Calculated product of resistivity and mean free path, lattice parameter a, Drude plasma energy and density of states near the Fermi level for crystals of the CsCl type

Here are 6 crystals of the CsCl type. For each I give the product of resistivity and mean free path, lattice parameter a, Drude plasma energy and density of states near the Fermi level as I calculated them at the r2SCAN level with the unnamed code.

| crystal | resistivity × mean free path (×10⁻¹⁶ Ω m²) | a (Å) | Drude plasma energy (eV) | DOS within 0.2 eV of the Fermi level (states/eV per atom) |
|---|---|---|---|---|
| TiNb | 4.00 | 3.260 | 7.638 | 2.0 |
| NbMo | 6.53 | 3.219 | 8.350 | 0.6 |
| TiAl | 8.96 | 3.172 | 4.466 | 1.0 |
| TaSi | 6.75 | 3.134 | 6.782 | 0.7 |
| MgRh | 7.72 | 3.090 | 7.197 | 0.5 |
| AlPt | 8.06 | 3.066 | 8.248 | 0.3 |

Where the lattice parameter a is larger, the density of states near the Fermi level is mostly higher as well. NbMo and TiAl don't fit the trend. Although NbMo has the larger lattice parameter a (3.219 Å versus 3.172 Å), its density of states near the Fermi level is lower: 0.6 states/eV per atom against 1.0 states/eV per atom. I get the largest lattice parameter a for TiNb (3.260 Å) and the smallest lattice parameter a for AlPt (3.066 Å).